VASP was used with r2SCAN for all entries. The table holds mean nearest-neighbour distance and minimum direct gap. It covers 9 films that contain oxygen.

| crystal | crystal structure | film | mean nearest-neighbour distance (Å) | minimum direct gap (eV) |
|---|---|---|---|---|
| NaNO2(110) | Imm2 | 11.9 Å | 1.5478 | 2.8 |
| SiO2(110) | C222_1 | 13.1 Å | 1.5897 | 2.6 |
| AgReO4(001) | I4_1/a | 5.7 Å | 1.8609 | 2.4 |
| HfTiO4(001) | C2/m | 19.4 Å | 1.8996 | 3.6 |
| Zn2SnO4(010) | Pbam | 4.9 Å | 1.9214 | 2.3 |
| HfSnO4(001) | P2_1/c | 5.3 Å | 1.9694 | 3.1 |
| ZnO(110) | rock salt | 12.1 Å | 2.0659 | 0.5 |
| ScInO3(0001) | R-3 | 14.3 Å | 2.0688 | 3.5 |
| PaYO4(110) | I4_1/amd | 7.5 Å | 2.1892 | 3.4 |

Compare the mean nearest-neighbour distance with the minimum direct gap. No clear pattern appears.